### Density, Young's modulus, elastic constant C12 and lattice parameter a of crystals with the rock-salt structure that contain antimony

For 6 crystals with the rock-salt structure that contain antimony, we calculated the density, Young's modulus, elastic constant C12 and lattice parameter a with PET-MAD-S 1.6 as implemented in UPET.

```json
[
  {"crystal": "InSb", "density (g/cm³)": 7.002, "Young's modulus (GPa)": 67.3, "C12 (GPa)": 17.31, "a (Å)": 6.077},
  {"crystal": "GaSb", "density (g/cm³)": 6.727, "Young's modulus (GPa)": 59.2, "C12 (GPa)": 14.60, "a (Å)": 5.739},
  {"crystal": "LaSb", "density (g/cm³)": 6.167, "Young's modulus (GPa)": 74.0, "C12 (GPa)": 12.21, "a (Å)": 6.548},
  {"crystal": "SnSb", "density (g/cm³)": 6.958, "Young's modulus (GPa)": 82.4, "C12 (GPa)": 19.95, "a (Å)": 6.123},
  {"crystal": "YSb", "density (g/cm³)": 5.866, "Young's modulus (GPa)": 89.5, "C12 (GPa)": 16.98, "a (Å)": 6.202},
  {"crystal": "AlSb", "density (g/cm³)": 5.258, "Young's modulus (GPa)": 58.2, "C12 (GPa)": 19.73, "a (Å)": 5.727}
]
```

The density is highest for InSb and lowest for AlSb. We find no clear link between the Young's modulus and the density in this set. The Young's modulus is almost equal for GaSb (59.2 GPa) and AlSb (58.2 GPa), whereas the density is 6.727 g/cm³ and 5.258 g/cm³, respectively. The density increases steadily along the series AlSb 5.258 g/cm³, GaSb 6.727 g/cm³, InSb 7.002 g/cm³, in which a single element moves down its group.